The following entries cover 7 crystals that contain titanium. Their band gap and effective hole mass are calculated values, obtained with WC in SIESTA. The calculations start from structures relaxed beforehand with PBEsol. Mean atomic masses are derived from the formulae, not from the calculations.

| crystal | mean atomic mass (u) | band gap (eV) | hole mass (mₑ) |
|---|---|---|---|
| HfTi3O8 (Cm) | 37.5 | 2.87 | 3.089 |
| ZrHf2TiO8 (P2/m) | 52.0 | 2.28 | 1.903 |
| HfTi2GeO8 (I-4m2) | 39.6 | 1.54 | 1.891 |
| Sr3HfTiO7 (I4mm) | 50.1 | 1.83 | 1.387 |
| TiSnPb2O6 (P4mm) | 67.7 | 1.67 | 0.664 |
| SrHfTiPbO6 (Pmmm) | 61.7 | 2.25 | 0.489 |
| Ti2SnPbO6 (P4/mmm) | 51.8 | 1.20 | 0.386 |

As a rule, though not without exceptions, the crystals whose band gap is larger also have the larger effective hole mass. One exception is SrHfTiPbO6: its band gap of 2.25 eV is larger than the 1.54 eV of HfTi2GeO8, but its effective hole mass, 0.489 mₑ, is smaller than that of HfTi2GeO8, 1.891 mₑ. Crystals that contain lead, 3 in number, show a mean effective hole mass of 0.513 mₑ, compared with 2.067 mₑ for the rest.

Band gaps from WC tend to fall below the measured ones.